Gap between filled and empty levels and outward shift of the neighbours for a set of point defects in crystals that contain scandium

PBE calculations in VASP give the gap between filled and empty levels and outward shift of the neighbours of the 11 point defects in crystals that contain scandium listed here.

```
crystal    crystal structure                                             defect  gap between filled and empty levels (eV)  mean outward shift of neighbours (Å)
ScTaO4                I4_1md                       Ta vacancy, cell of 35 atoms                                     0.000                                 0.246
Y2Sc3N5                 C2/m                 Sc-on-Y antisite, cell of 30 atoms                                     0.096                                -0.066
Y2Sc2AlN5                 Cm   Al-on-Y antisite (site 1 of 2), cell of 30 atoms                                     0.654                                -0.096
ScAlO3                   R3c                       Sc vacancy, cell of 39 atoms                                     0.000                                 0.175
Y2ScInN4                 R3m          Y vacancy (site 1 of 2), cell of 31 atoms                                     0.000                                 0.149
YScSi2O7                  C2          O vacancy (site 2 of 4), cell of 32 atoms                                     2.829                                -0.194
Sc3In2N5                R-3m          N vacancy (site 3 of 3), cell of 29 atoms                                     0.000                                 0.100
Sc4Se3S3                   –  Se vacancy (6-fold site), sheet, cell of 19 atoms                                     0.348                                -0.007
ScZnInO4                Imma                       In vacancy, cell of 27 atoms                                     0.000                                 0.180
ScAl2GaO6                 R3  Ga-on-Al antisite (site 1 of 2), cell of 40 atoms                                     4.048                                 0.064
ScCuS2                  P3m1          S vacancy (3-fold site), cell of 35 atoms                                     1.269                                -0.660
```

A larger gap between filled and empty levels tends to go with a smaller outward shift of the neighbours. The Ga-on-Al antisite in ScAl2GaO6 and the Al-on-Y antisite in Y2Sc2AlN5 run against this: the Ga-on-Al antisite in ScAl2GaO6 has the larger gap between filled and empty levels (4.048 eV against 0.654 eV), yet its outward shift of the neighbours is larger (0.064 Å against -0.096 Å).